Data: lattice parameter a and density of crystals of space group I4/mmm that contain nitrogen

Below are lattice parameter a and density for 6 crystals of space group I4/mmm that contain nitrogen. The values were computed with GAM, using VASP 6.6.1.

```
crystal    a (Å)  density (g/cm³)
AlGa3P2N2  4.709             5.06
Al3GaP2N2  4.627             3.98
ZrNb2CN2   3.189             7.63
TiNb2CN2   3.082             7.03
Nb2MoCN2   3.080             8.10
Nb2VCN2    3.038             7.19
```

Density ranges from 3.98 g/cm³ for Al3GaP2N2 to 8.10 g/cm³ for Nb2MoCN2. The table shows a tendency toward a lower density in crystals with a larger lattice parameter a. Against the tendency: lattice parameter a 4.709 Å for AlGa3P2N2 and 4.627 Å for Al3GaP2N2, density 5.06 g/cm³ and 3.98 g/cm³. The density of AlGa3P2N2 is thus higher despite its larger lattice parameter a.